We ran PET-OMat-S calculations in UPET 0.3.1 for 10 crystals of space group Pm-3m that contain boron, and the table shows the resulting formation energy, volume per atom and density. Mean atomic masses are taken from the formulas and are not part of the calculated output.

| crystal | formation energy (eV/atom) | volume per atom (Å³) | mean atomic mass (u) | density (g/cm³) |
|---|---|---|---|---|
| CaB6 | −0.401 | 10.2 | 15.0 | 2.45 |
| SrB6 | −0.441 | 10.5 | 21.8 | 3.43 |
| BaB6 | −0.398 | 11.2 | 28.9 | 4.30 |
| NdB6 | −0.469 | 10.1 | 29.9 | 4.92 |
| GdB6 | −0.452 | 9.9 | 31.7 | 5.31 |
| Sc3PbB | −0.518 | 20.5 | 70.6 | 5.70 |
| AlFe3B | −0.147 | 11.0 | 41.1 | 6.19 |
| Co3AlB | −0.268 | 10.7 | 42.9 | 6.69 |
| YPd3B | −0.621 | 16.1 | 83.8 | 8.64 |
| Ta3NbB4 | −0.657 | 12.2 | 84.9 | 11.55 |

The volume per atom spans from 9.9 Å³ for GdB6 up to 20.5 Å³ for Sc3PbB. Crystals with a higher mean atomic mass tend to have a larger volume per atom as well, though not in every case. An example that goes the other way: the mean atomic mass of GdB6 (31.7 u) is higher than that of SrB6 (21.8 u), and still GdB6 has a smaller volume per atom, 9.9 Å³ compared with 10.5 Å³. Co3AlB and BaB6 also go against the tendency: Co3AlB has the higher mean atomic mass of the two (42.9 u against 28.9 u), yet its volume per atom is smaller (10.7 Å³ against 11.2 Å³). In the series CaB6 10.2 Å³, SrB6 10.5 Å³, BaB6 11.2 Å³, only one element changes, moving down its group, and the volume per atom rises at each step.